For 18 crystals of three elements we calculated the density and formation energy with optB88-vdW, using CP2K 2026.2. The results are collected in the table below.

| crystal | density (g/cm³) | formation energy (eV/atom) |
|---|---|---|
| VAlC2 (P6_3mc) | 3.6 | -0.0699 |
| MgGeN2 (R3m) | 4.1 | -0.5045 |
| YSc2N3 (Immm) | 4.9 | -2.1457 |
| ZnPbS2 (P-6m2) | 4.9 | -0.6016 |
| SnSeS (P3m1) | 5.0 | -0.3723 |
| NaAgSe (P4/nmm) | 5.2 | -0.6485 |
| Sc2GeTe4 (I-4m2) | 5.4 | -0.9317 |
| ScGaN2 (R-3m) | 5.6 | -1.1803 |
| Zn2Ga2C3 (R3m) | 5.7 | 0.7890 |
| ZrTiGe2 (Pmmn) | 6.5 | -0.4785 |
| HfSeS (P-6m2) | 6.7 | -1.4432 |
| Hf3TiSe8 (C2/m) | 6.8 | -1.3856 |
| GeBi2Te4 (R3m) | 6.8 | -0.2042 |
| Ti3AuC (Pm-3m) | 8.0 | -0.7157 |
| WSiC2 (R3m) | 8.3 | 0.2164 |
| PtTeS (R3m) | 8.7 | -0.0439 |
| HfTiC2 (P4/mmm) | 9.1 | -1.0354 |
| Lu3InC (Pm-3m) | 10.1 | -0.6257 |

At 0.7890 eV/atom, the formation energy of Zn2Ga2C3 is the highest in the set. The lowest value, -2.1457 eV/atom, belongs to YSc2N3. For the crystals in the table, the formation energy and the density appear to be unrelated. The mean formation energy is -1.4192 eV/atom for the 3 crystals that contain scandium and -0.4749 eV/atom for those that do not.